### Crystals of three elements: elastic constant C12, band gap and longitudinal speed of sound

Below are 19 crystals of three elements. For each one the elastic constant C12, band gap and longitudinal speed of sound were calculated with PBEsol, using Quantum ESPRESSO. Measured band gaps are usually larger than those calculated with PBEsol.

```
crystal                    C12 (GPa)  band gap (eV)  longitudinal speed of sound (km/s)
NaNbSe2 (P6_3/mmc)             40.22           0.47                                 4.7
Ti3NbN4 (Pm-3m)               107.08           0.00                                 9.6
MgCd2F6 (P-3m1)                88.31           3.26                                 5.1
Zn2GeO4 (I-42d)                98.77           1.95                                 5.5
BaLiH3 (cubic perovskite)      14.85           2.07                                 5.0
Y2MgS4 (spinel)                55.61           1.69                                 5.5
Al3NiCu2 (P-3m1)              102.63           0.00                                 6.2
Mg2AuAs (Heusler)              46.83           0.00                                 4.1
WSiAs (P4/nmm)                164.54           0.00                                 5.4
Ba2ZrO4 (I4/mmm)               57.41           3.03                                 5.7
Zr2HfN3 (I4/mmm)              228.67           0.00                                 7.2
NbSi3N4 (Pm-3m)               126.12           0.00                                 7.9
Zr2NbSi2 (P4/mbm)              88.81           0.00                                 7.0
In7As6P (R3m)                  39.80           0.00                                 4.1
NbRhSi (half-Heusler)         160.87           0.43                                 6.4
TiSi5N8 (F-43m)               204.64           3.15                                11.3
Cd2HgS3 (P3m1)                 49.95           0.28                                 3.8
NaYF4 (R-3m)                   45.24           6.77                                 5.1
Si3GeO8 (R-3)                 158.77           2.93                                10.6
```

The longitudinal speed of sound and the elastic constant C12 mostly rise together. A crystal with a higher longitudinal speed of sound usually has a higher elastic constant C12. Not every pair follows the trend. Take Zr2NbSi2 and WSiAs, with a longitudinal speed of sound of 7.0 km/s and 5.4 km/s. The elastic constant C12 values are 88.81 GPa and 164.54 GPa. So the elastic constant C12 of Zr2NbSi2 is lower, against the trend. 4 crystals in the table contain nitrogen. Their mean longitudinal speed of sound is 9.0 km/s. The other crystals have a mean longitudinal speed of sound of 5.6 km/s.